Calculated mean nearest-neighbour distance and formation energy across crystals of space group Pmm2

Here we compare 18 crystals of space group Pmm2 by their mean nearest-neighbour distance and formation energy. Every value comes from a PBEsol calculation in GPAW.

| crystal | mean nearest-neighbour distance (Å) | formation energy (eV/atom) |
|---|---|---|
| SrPbPBr | 2.8085 | −0.7762 |
| In2Au2SnSb | 2.8538 | −0.1598 |
| GaBiTe2H2 | 2.2161 | 0.1675 |
| SiSn2Pb | 2.6987 | 0.2184 |
| TaNbC2 | 2.2532 | −0.2322 |
| In7BAs8 | 2.4877 | −0.0722 |
| Si5Sn3 | 2.4705 | 0.1353 |
| Ba2ScTaO6 | 2.1582 | −3.2105 |
| BaCaTi2O6 | 2.0321 | −3.1788 |
| Ga4Sb3P | 2.5153 | −0.1605 |
| Al4SbAs2P | 2.4661 | −0.3566 |
| GaIn7As8 | 2.5890 | −0.2084 |
| ZrHfSiGeS2 | 2.6080 | −1.2669 |
| SiSnC2 | 1.8440 | 0.6975 |
| BaPbPBr | 2.8965 | −0.7734 |
| NiCu4PdSn2 | 2.6112 | −0.1578 |
| GeSn2C | 2.2364 | 0.5991 |
| Ti3NbSi2C2 | 2.2698 | −0.3177 |

No crystal here has a mean nearest-neighbour distance above that of BaPbPBr, 2.8965 Å, and none falls below that of SiSnC2, 1.8440 Å. In these crystals, the mean nearest-neighbour distance does not follow the formation energy in any clear way.